This table contains calculated band gap and density for 19 crystals that contain lithium. Method: PBEsol. Code: ABINIT. The mean atomic mass is not a calculated result. It follows from the chemical formula.

| crystal | band gap (eV) | density (g/cm³) | mean atomic mass (u) |
|---|---|---|---|
| Li2GeC (P6_3/mmc) | 0.000 | 3.3 | 25 |
| Li2Pb (antifluorite) | 0.000 | 5.2 | 74 |
| LiGa (Fd-3m) | 0.000 | 4.4 | 38 |
| LiSbS2 (I4_1/amd) | 0.000 | 4.1 | 48 |
| LiCoSe2 (R-3m) | 0.346 | 5.7 | 56 |
| Li3Al2GaO6 (Cm) | 1.516 | 3.2 | 20 |
| Li3VS4 (P-43m) | 1.883 | 1.6 | 25 |
| RbNa3Li4O4 (Pm) | 2.493 | 2.8 | 21 |
| LiSiBSe4 (I-4) | 2.556 | 4.0 | 52 |
| LiHfTiBiO6 (R3) | 2.666 | 7.4 | 54 |
| LiSiBS4 (I-4) | 2.902 | 2.3 | 25 |
| Li2ZrMoO6 (R3) | 3.152 | 4.4 | 30 |
| LiI (rock salt) | 4.306 | 4.3 | 67 |
| Li3AsO4 (Pmn2_1) | 4.403 | 3.2 | 20 |
| Li2ICl (P4/mmm) | 4.417 | 3.4 | 44 |
| Li3AlGa2O6 (C2/m) | 4.524 | 4.6 | 24 |
| LiAlO2 (P4_12_12) | 4.597 | 2.6 | 16 |
| LiSiBO4 (I-4) | 6.553 | 2.8 | 16 |
| LiF (wurtzite) | 7.649 | 2.2 | 13 |

The density is highest for LiHfTiBiO6 and lowest for Li3VS4, at 7.4 g/cm³ and 1.6 g/cm³ respectively. Crystals with a higher mean atomic mass tend to have a higher density. The trend does not hold for Li2ICl relative to Li3AlGa2O6: mean atomic mass 44 u against 24 u, density 3.4 g/cm³ against 4.6 g/cm³. The crystal with the higher mean atomic mass thus has the lower density. Although its atoms are heavier, Li2ICl is less dense than Li3AlGa2O6. The reason is the volume per atom, which is 21.6 Å³ for Li2ICl and 8.6 Å³ for Li3AlGa2O6. Comparison of Li3VS4 with Li3Al2GaO6 gives a further exception. For mean atomic mass, Li3VS4 gives 25 u and Li3Al2GaO6 gives 20 u, so Li3VS4 has the higher mean atomic mass. For density, Li3VS4 gives 1.6 g/cm³ and Li3Al2GaO6 gives 3.2 g/cm³, so the density of Li3VS4 is lower. The lower density of Li3VS4 compared with Li3Al2GaO6, in spite of heavier atoms, is due to the room the atoms take up. The volume per atom is 25.7 Å³ in Li3VS4 and 10.3 Å³ in Li3Al2GaO6. The 3 crystals that contain sulfur have a mean density of 2.7 g/cm³, the remaining ones 4.0 g/cm³.